This entry records the density of states near the Fermi level and surface energy of 7 films with (10-10) faces. The values came from PBEsol calculations run in VASP.

| crystal | crystal structure | film | DOS within 0.2 eV of the Fermi level (states/eV per atom) | surface energy (J/m²) |
|---|---|---|---|---|
| W2Mo(10-10) | CdI2 type | 3.9 Å | 1.02 | 3.7 |
| WMo2(10-10) | CdI2 type | 15.4 Å | 0.63 | 3.3 |
| ZrAlNi(10-10) | P-62m | 17.7 Å | 0.63 | 2.3 |
| CuSn(10-10) | NiAs type | 14.3 Å | 0.46 | 1.0 |
| TiMoN2(10-10) | P-3m1 | 12.3 Å | 0.38 | 1.8 |
| Ru2B3(10-10) | P6_3/mmc | 10.0 Å | 0.33 | 2.8 |
| CaAs(10-10) | P-62m | 18.0 Å | 0.18 | 0.9 |

Of the crystals in the table, W2Mo(10-10) had the highest surface energy (3.7 J/m²) and CaAs(10-10) the lowest surface energy (0.9 J/m²). The table showed a tendency for the surface energy to be higher in crystals whose density of states near the Fermi level was higher. CuSn(10-10) and Ru2B3(10-10) were one exception. Although CuSn(10-10) had the higher density of states near the Fermi level (0.46 states/eV per atom, against 0.33 states/eV per atom for Ru2B3(10-10)), its surface energy of 1.0 J/m² was lower than the 2.8 J/m² of Ru2B3(10-10).